### Table of ionisation energy, electron affinity and minimum direct gap for films that contain tellurium

The table below lists the ionisation energy, electron affinity and minimum direct gap of 7 films that contain tellurium, calculated with r2SCAN+D4 in VASP. Structural relaxation was done separately with r2SCAN, and the relaxed structures were used as input.

| crystal | crystal structure | film | ionisation energy (eV) | electron affinity (eV) | minimum direct gap (eV) |
|---|---|---|---|---|---|
| Hg2TeS(11-20) | R3m | 8.8 Å | 5.394 | 4.401 | 1.0 |
| Bi2TeO2(101) | I4/mmm | 11.4 Å | 4.137 | 3.287 | 1.1 |
| HgCdTe2(110) | Pmc2_1 | 11.9 Å | 5.310 | 4.221 | 1.1 |
| Cd2TeSe(100) | P4/nmm | 8.3 Å | 5.072 | 3.747 | 1.3 |
| CdTe(10-10) | wurtzite | 7.9 Å | 5.556 | 3.758 | 1.8 |
| YbTe(001) | rock salt | 15.6 Å | 4.935 | 3.067 | 1.9 |
| MgTe(11-20) | wurtzite | 6.9 Å | 6.045 | 2.761 | 3.3 |

The largest minimum direct gap in the table is found for MgTe(11-20) (3.3 eV), and the smallest minimum direct gap for Hg2TeS(11-20) (1.0 eV). A larger electron affinity mostly goes together with a smaller minimum direct gap in this table. A counterexample is given by CdTe(10-10) and Bi2TeO2(101). Although CdTe(10-10) has the larger electron affinity (3.758 eV against 3.287 eV), a larger minimum direct gap is obtained for it (1.8 eV against 1.1 eV).